**Point defects in crystals that contain bismuth: change in volume per atom, distance to the site's neighbours and maximum gap near the Fermi level**

So we have 8 point defects in crystals that contain bismuth. For each, the table shows the change in volume per atom, distance to the site's neighbours and maximum gap near the Fermi level, calculated with PBEsol. The code was the unnamed code.

| crystal | crystal structure | defect | change in volume (%) | mean distance to neighbours (Å) | max. gap near the Fermi level (eV) |
|---|---|---|---|---|---|
| Pt2Bi2O7 | Fd-3m | Al-doped, cell of 44 atoms | -1.344 | 1.9591 | 0.697 |
| Bi2SeO2 | I4/mmm | As-doped, cell of 45 atoms | -0.706 | 1.9667 | 0.565 |
| GeBi2O5 | Cmc2_1 | Sb-doped, cell of 32 atoms | 3.022 | 1.9927 | 1.261 |
| Li2NbBiO6 | R-3 | 25% Sn | -0.635 | 2.0702 | 1.526 |
| BiSeO | I4/mmm | N-doped, cell of 30 atoms | 0.651 | 2.2873 | 0.340 |
| BiVO4 | I4_1/a | 12.5% Cl | 14.017 | 2.3691 | 1.999 |
| Li7BiO6 | R3 | Cl-doped, cell of 28 atoms | 7.935 | 2.4083 | 1.924 |
| MoBi6O12 | R-3 | 8.33% S | 8.546 | 2.6477 | 1.568 |

Which crystal has the largest distance to the site's neighbours? That's MoBi6O12 with 8.33% S, at 2.6477 Å. The smallest belongs to Al-doped Pt2Bi2O7, at 1.9591 Å. Now compare the change in volume per atom with the distance to the site's neighbours. A larger change in volume per atom mostly comes with a larger distance to the site's neighbours. Here's an exception. The change in volume per atom of Sb-doped GeBi2O5, 3.022 %, is larger than the -0.635 % of Li2NbBiO6 with 25% Sn. Even so, the distance to the site's neighbours of Sb-doped GeBi2O5 is smaller: 1.9927 Å, where Li2NbBiO6 with 25% Sn has 2.0702 Å.